This table gives the volume per atom, elastic constant C13 and bulk modulus of 15 crystals of space group P3m1. The values come from GFN1-xTB calculations run in tblite.

```
crystal     volume per atom (Å³)  C13 (GPa)  bulk modulus (GPa)
Al6SbP5                    21.96       37.7               70.61
Ga2InAs3                   24.55       39.4               59.20
Ge5C7                      11.64       13.3               85.73
Al4Ga2As5N                 20.62       38.9               67.53
In3As2P                    27.51       41.9               57.48
TaWMo2S8                   17.34       13.1               58.03
NbSi5C6                    11.71       83.8              181.84
TaW2MoS8                   17.12       13.5               59.85
GaInAsP3                   22.68       24.2               61.60
SiC7                        6.80      153.1              397.88
AlGaInAs3                  23.91       42.3               60.18
AlGa3SbAs3                 24.53       32.4               59.08
Al2GaAs3                   22.43       38.1               63.49
Al2InAsP4                  22.37       33.3               67.36
AlGa5As6                   23.68       27.6               46.67
```

- The bulk modulus and the volume per atom tend to move in opposite directions. Where the bulk modulus is higher, the volume per atom is mostly smaller.
- GaInAsP3 and TaWMo2S8 form an exception. The bulk modulus of GaInAsP3 is 61.60 GPa, against 58.03 GPa for TaWMo2S8. The volume per atom of GaInAsP3 is 22.68 Å³, which is larger than the 17.34 Å³ of TaWMo2S8.
- Among these crystals, the bulk modulus is highest for SiC7 (397.88 GPa). It is lowest for AlGa5As6 (46.67 GPa).